**Calculated maximum shift of a host atom, density of states near the Fermi level and defect formation energy for point defects in crystals that contain silicon**

The table lists the maximum shift of a host atom, density of states near the Fermi level and defect formation energy of 8 point defects in crystals that contain silicon, calculated with PBEsol in GPAW 26.7.0.

```
crystal	crystal structure	defect	max. shift of a host atom (Å)	DOS within 0.4 eV of the Fermi level (states/eV per atom)	defect formation energy (eV)
Si4GeC	Imm2	C-on-Si antisite (next to 1 Ge and 3 Si), cell of 30 atoms	0.4	0.047	1.1
SiGe2Sn	R3m	Si-on-Ge antisite (next to 3 Si and 1 Sn), cell of 28 atoms	0.0	0.082	0.1
Si3GeSnC3	P3m1	Sn-on-Ge antisite, cell of 32 atoms	0.5	0.145	0.7
Si2GeC	P-4m2	Li interstitial, cell of 33 atoms	0.1	0.194	0.5
Si4Ge5Sn	R3m	Ge vacancy (site 3 of 5), cell of 29 atoms	2.1	0.207	1.3
Si7Ge3Sn2	P3m1	Ge vacancy (site 2 of 3), cell of 35 atoms	0.6	0.213	3.1
WSiGe	I4mm	Ge vacancy, cell of 26 atoms	0.2	0.339	2.2
Ti4Si3Ge	Fmmm	Ge vacancy, cell of 31 atoms	0.1	0.693	2.1
```

For the defect formation energy, the extremes are the Ge vacancy in Si7Ge3Sn2 at 3.1 eV and the Si-on-Ge antisite in SiGe2Sn at 0.1 eV. On the whole, the density of states near the Fermi level is higher where the defect formation energy is higher. Against this tendency, the C-on-Si antisite in Si4GeC has a higher defect formation energy than the Li interstitial in Si2GeC (1.1 eV against 0.5 eV) and still a lower density of states near the Fermi level (0.047 states/eV per atom against 0.194 states/eV per atom). Likewise, the Ge vacancy in Si7Ge3Sn2 does not fit the pattern when set beside the Ge vacancy in Ti4Si3Ge. Its defect formation energy is higher (3.1 eV against 2.1 eV), yet the density of states near the Fermi level of the Ge vacancy in Si7Ge3Sn2 is lower than that of the Ge vacancy in Ti4Si3Ge, 0.213 states/eV per atom against 0.693 states/eV per atom. The 3 crystals that contain carbon have a mean defect formation energy of 0.8 eV. For the others, the mean is 1.8 eV.

Here the defects are treated as neutral, with their energies given for exchange of atoms with the pure elements.